Results for films that contain sulfur: ionisation energy, band gap and electron affinity

This table covers 9 films that contain sulfur. For each of them it gives the ionisation energy, band gap and electron affinity. The values come from WC calculations run in SIESTA. Before these calculations, all structures were relaxed with PBE.

\begin{tabular}{lrrrrr}
\hline
crystal & crystal structure & film & ionisation energy (eV) & band gap (eV) & electron affinity (eV) \\
\hline
PdSeS(100) & Pca2\_1 & 5.8 Å & 5.43 & 0.72 & 4.717 \\
HfSnS4(110) & I4\_1/a & 4.4 Å & 5.81 & 1.20 & 4.604 \\
HfReTe2S2(110) & Imm2 & 5.3 Å & 5.04 & 0.46 & 4.582 \\
Ba2ScTaS6(11-20) & R-3 & 7.1 Å & 5.89 & 1.43 & 4.463 \\
Ge2SnTe2S(010) & Cm & 6.3 Å & 4.80 & 0.61 & 4.182 \\
InCuSeS(11-20) & P3m1 & 4.0 Å & 5.19 & 1.15 & 4.045 \\
MgCd4TeS4(100) & I-4m2 & 6.4 Å & 5.06 & 1.25 & 3.807 \\
Mg3HgSeS3(11-20) & P3m1 & 6.2 Å & 5.70 & 2.31 & 3.395 \\
BaPbSeS(11-20) & R3m & 4.5 Å & 4.11 & 2.49 & 1.621 \\
\hline
\end{tabular}

The band gap and the electron affinity tend to move in opposite directions. This holds for most entries. HfSnS4(110) and Ge2SnTe2S(010) go against this tendency. HfSnS4(110) has the larger band gap, 1.20 eV against 0.61 eV. Yet its electron affinity is larger, 4.604 eV against 4.182 eV. The largest electron affinity in the table belongs to PdSeS(100), with 4.717 eV. The smallest belongs to BaPbSeS(11-20), with 1.621 eV.